The table below lists the net spin moment per atom outside the frozen 4f shells and lattice parameter c of 12 crystals of space group Pnnm that contain germanium, which I calculated with PBE in VASP 6.6.1. Unlike the other values, the mean atomic mass follows from the chemical formula and not from the calculations.

| crystal | net moment per atom, without frozen 4f (μB) | mean atomic mass (u) | c (Å) |
|---|---|---|---|
| SmFe4Ge2 | 1.204 | 74 | 4.10 |
| ErFe4Ge2 | 1.167 | 77 | 4.08 |
| PrFe2Co2Ge2 | 0.989 | 74 | 4.03 |
| NdFe2Co2Ge2 | 0.972 | 74 | 4.03 |
| Nd2MnGe2P | 0.464 | 87 | 4.04 |
| SmMn4Ge2 | 0.197 | 74 | 4.01 |
| SmFeRe3Ge2 | 0.126 | 130 | 4.09 |
| SmMn4SiGe | 0.114 | 67 | 3.92 |
| TmV4SiGe | 0.007 | 68 | 4.26 |
| Dy3Ni7Ge4 | 0.000 | 85 | 3.98 |
| ErV4SiGe | 0.000 | 67 | 4.27 |
| Pr3Ni2Au6Ge3 | 0.000 | 139 | 4.53 |

If there is a connection between net spin moment per atom outside the frozen 4f shells and lattice parameter c in these crystals, the table does not show it clearly. If we sort the table by lattice parameter c, SmMn4SiGe comes at one end with 3.92 Å and Pr3Ni2Au6Ge3 at the other with 4.53 Å. Keep in mind that some of these crystals exist only on paper, and calculations like these do not show which of them can be made.